The density and volume per atom given here for 15 crystals of two elements are results of MACE-MPA-0 calculations run in MACE 0.3.16. The mean atomic mass is given by the composition and needs no calculation.

```
crystal           density (g/cm³)  volume per atom (Å³)  mean atomic mass (u)
SmBi (rock salt)            8.912                33.477                   180
InAu (P-3m1)               10.647                24.314                   156
PdBi (NiAs type)           11.296                23.183                   158
SiGe7 (Amm2)                4.862                22.904                    67
YPt (Pnma)                 10.501                22.453                   142
Zr2Cu (I4/mmm)              6.960                19.564                    82
La2Co3 (Cmce)               7.846                19.242                    91
PtGe (P2_13)               13.399                16.589                   134
LiS (P6_3/mmc)              1.970                16.440                    20
VGe2 (Pnma)                 7.116                15.261                    65
CuW (R-3m)                 14.349                14.314                   124
Cu7Rh (P-6m2)               8.349                13.617                    68
CoPd (P4/mmm)              10.239                13.408                    83
AlCo (WC type)              5.881                12.129                    43
MoH (P4_2/mmc)              8.434                 9.544                    48
```

The largest volume per atom in the table belongs to SmBi, at 33.477 Å³, and the smallest to MoH, at 9.544 Å³. As a tendency, the mean atomic mass increases with the volume per atom. SiGe7 and CuW are one exception to this tendency: SiGe7 has the larger volume per atom (22.904 Å³ against 14.314 Å³), yet its mean atomic mass is lower (67 u against 124 u). A similar volume per atom does not imply a similar mean atomic mass: PtGe and LiS have volumes per atom of 16.589 Å³ and 16.440 Å³ but mean atomic masses of 134 u and 20 u.